**Effective hole mass and band gap of crystals of two elements**

I calculated the effective hole mass and band gap of 8 crystals of two elements with LDA, running Quantum ESPRESSO 7.5, and set out the values in the table below. The geometries come from an earlier relaxation with r2SCAN+D3(BJ). The column of mean atomic masses stands apart from the others: its values follow from the composition alone.

| crystal | mean atomic mass (u) | hole mass (mₑ) | band gap (eV) |
|---|---|---|---|
| YCl3 (C2/m) | 48.81 | 1.4 | 4.3 |
| HO (P4_12_12) | 8.50 | 5.6 | 4.1 |
| ScCl3 (R-3) | 37.83 | 1.4 | 3.5 |
| HSe (P4_12_12) | 39.99 | 1.6 | 2.2 |
| SiS2 (P4_2/nmc) | 30.74 | 0.9 | 1.4 |
| GeS2 (P4_2/nmc) | 45.58 | 1.0 | 0.9 |
| MoS2 (P6_3/mmc) | 53.36 | 0.7 | 0.8 |
| MoSe2 (P6_3/mmc) | 84.63 | 0.9 | 0.8 |

Looking down the table, I see that the crystals with a larger band gap mostly show a larger effective hole mass too. A counterexample: YCl3 (band gap 4.3 eV, effective hole mass 1.4 mₑ) and HSe (band gap 2.2 eV, effective hole mass 1.6 mₑ). The band gap of YCl3 is larger, yet its effective hole mass is smaller. No crystal in the table exceeds HO in effective hole mass (5.6 mₑ), and none falls below MoS2 (0.7 mₑ).